For 14 crystals of space group R3m, the elastic constant C33 and Young's modulus were calculated with SevenNet-l3i5, using SevenNet 0.13.0. The values are collected below.

```
crystal     C33 (GPa)  Young's modulus (GPa)
Hf2Nb2CrC5        403                    378
TiWCN             464                    241
ZnSiN2            356                    219
Zr5AlSiC3         217                    207
TaMoSiC           361                    182
Si11Ge3           152                    112
SrTiO3            209                    112
CoPtSeO           539                     78
GaIn4As4P          93                     63
CoNiPt2Si8        210                     56
CdGeAsP            84                     44
Al2GaInSb4         63                     42
ZnHgTeSe           72                     40
InBSb2            100                     39
```

The Young's modulus is highest for Hf2Nb2CrC5 (378 GPa) and lowest for InBSb2 (39 GPa). Sorting by Young's modulus roughly sorts by elastic constant C33 as well, in the same direction.

Compare ZnSiN2 and CoPtSeO: the Young's modulus is 219 GPa for ZnSiN2 and 78 GPa for CoPtSeO, while the elastic constant C33 is 356 GPa and 539 GPa. So here the higher Young's modulus goes with the lower elastic constant C33. Averaged over the 4 crystals that contain carbon, the Young's modulus is 252 GPa. Over the rest it is 80 GPa.